**The substitution energy and density of states near the Fermi level of point defects in crystals that contain iridium from calculation**

This table covers 12 point defects in crystals that contain iridium. For each of them it gives the substitution energy and density of states near the Fermi level. The values come from PBEsol calculations run in GPAW 26.7.0.

| crystal | crystal structure | defect | substitution energy (eV) | DOS within 0.4 eV of the Fermi level (states/eV per atom) |
|---|---|---|---|---|
| Rh2IrSn | I4/mmm | Ag-doped, cell of 32 atoms | -0.528 | 0.856 |
| LiIr | WC type | Pt-doped, cell of 36 atoms | -0.663 | 0.586 |
| ScIr2 | cubic Laves | Mg-doped, cell of 24 atoms | 1.620 | 0.777 |
| SrIr2 | cubic Laves | Ag-doped, cell of 24 atoms | -0.110 | 0.843 |
| LiGa2Ir | Heusler | Si-doped, cell of 32 atoms | -0.088 | 0.405 |
| Al2CuIr | Cmme | Cd-doped, +1.2% biaxial strain in the (010) plane, cell of 32 atoms | 1.555 | 0.089 |
| IrO2 | P4_2/mnm | N-doped, cell of 24 atoms | 1.701 | 0.442 |
| PdIrGe | P4/nmm | Bi-doped, cell of 24 atoms | 1.128 | 0.687 |
| PtIrMo6 | Pm-3 | Ag-doped, cell of 32 atoms | 1.872 | 1.042 |
| Ni2Ir3RuSi3 | P3m1 | Ag-doped, cell of 36 atoms | 1.535 | 0.687 |
| TiIrO4 | P-42_1m | Cr-doped, cell of 24 atoms | 3.247 | 0.397 |
| LaIn5Ir | P4/mmm | Pt-doped, cell of 28 atoms | -0.633 | 0.382 |

The highest density of states near the Fermi level in the table belongs to Ag-doped PtIrMo6, with 1.042 states/eV per atom. The lowest belongs to Cd-doped Al2CuIr, with 0.089 states/eV per atom. The densities of states near the Fermi level and the substitution energies of these crystals appear unrelated. The energies are for neutral defects. The pure elements serve as the source and sink of exchanged atoms.